The values below are band gaps of 8 crystals that contain oxygen, computed with revTPSS as implemented in VASP. These calculations start from structures relaxed with another method, PBEsol. The mean atomic mass is not a calculated result but follows from the formula.

```
crystal    structure  band gap (eV)  mean atomic mass (u)
SrHf2PbO6       Pmm2            3.5                  74.8
Mg2SnO4         Pbam            3.1                  33.0
GaInO3           R3c            1.8                  46.5
NbAlPb2O6     P4/mmm            0.8                  63.0
Sr2ZrRuO6       C2/m            0.0                  46.4
VPb2BiO6      P4/mmm            0.0                  77.0
ZnCu2SnO4      P-3m1            0.0                  46.9
Ba2TaFeO6     P4/mmm            0.0                  60.7
```

Sorting by band gap gives no clear order in mean atomic mass.